Take 7 crystals that contain indium. Their band gaps, as listed below, were obtained from rSCAN calculations in GPAW. All structures had already been relaxed with rev-vdW-DF2. The values here were calculated on those structures. The mean atomic mass is not a calculated result. It follows directly from the formula.

<table>
<tr><th>crystal</th><th>mean atomic mass (u)</th><th>band gap (eV)</th></tr>
<tr><td>GaInBN3 (Cmcm)</td><td>39.6</td><td>1.020</td></tr>
<tr><td>In2PCl (P-6m2)</td><td>74.0</td><td>0.727</td></tr>
<tr><td>InB7N8 (Amm2)</td><td>18.9</td><td>0.720</td></tr>
<tr><td>In2PI (P-6m2)</td><td>96.9</td><td>0.516</td></tr>
<tr><td>In3GeSbSe7 (P3m1)</td><td>91.0</td><td>0.000</td></tr>
<tr><td>InCuAg (I4mm)</td><td>95.4</td><td>0.000</td></tr>
<tr><td>InCuSn (I4mm)</td><td>99.0</td><td>0.000</td></tr>
</table>

Compare In2PI and InCuAg. Their mean atomic mass is nearly the same, 96.9 u and 95.4 u. Their band gap is clearly different, 0.516 eV and 0.000 eV. Now compare the mean atomic mass with the band gap. Crystals whose mean atomic mass is higher mostly have a smaller band gap. This is a tendency, not a strict rule. Compare In2PI with In3GeSbSe7. The mean atomic mass is 96.9 u for In2PI and 91.0 u for In3GeSbSe7. The band gap is 0.516 eV for In2PI and 0.000 eV for In3GeSbSe7. So here the trend breaks, since the band gap of In2PI is larger.